## Density of states near the Fermi level and Fermi velocity across crystals of two elements

The table below lists the density of states near the Fermi level and Fermi velocity of 12 crystals of two elements, calculated with LDA in PySCF. The crystal structures were relaxed with r2SCAN before these calculations. The mean atomic mass needs no calculation, since the formula alone fixes it.

```
crystal   structure  DOS within 0.2 eV of the Fermi level (states/eV per atom)  mean Fermi velocity (×10⁵ m/s)  mean atomic mass (u)
Zr3Cu    Cu3Au type                                                      1.246                             2.9                 84.30
AgW       CsCl type                                                      1.227                             3.7                145.86
NiO       CsCl type                                                      1.110                             2.1                 37.35
Ta3Cu    Cu3Au type                                                      1.067                             3.9                151.60
NbW            Cmme                                                      0.635                             6.4                138.37
MnB2         P6/mmm                                                      0.533                             3.5                 25.52
AlSb           Cmcm                                                      0.418                             7.2                 74.37
NbB2         P6/mmm                                                      0.337                             8.3                 38.18
NbN       NiAs type                                                      0.313                             4.1                 53.46
CuAg         P4/nmm                                                      0.281                            10.9                 85.71
ZnO       CsCl type                                                      0.255                             1.5                 40.69
LaP       NiAs type                                                      0.151                             3.5                 84.94
```

Zr3Cu has the highest density of states near the Fermi level in the table, at 1.246 states/eV per atom, and LaP the lowest, at 0.151 states/eV per atom. Sorting the crystals by Fermi velocity does not bring any clear order into the density of states near the Fermi level.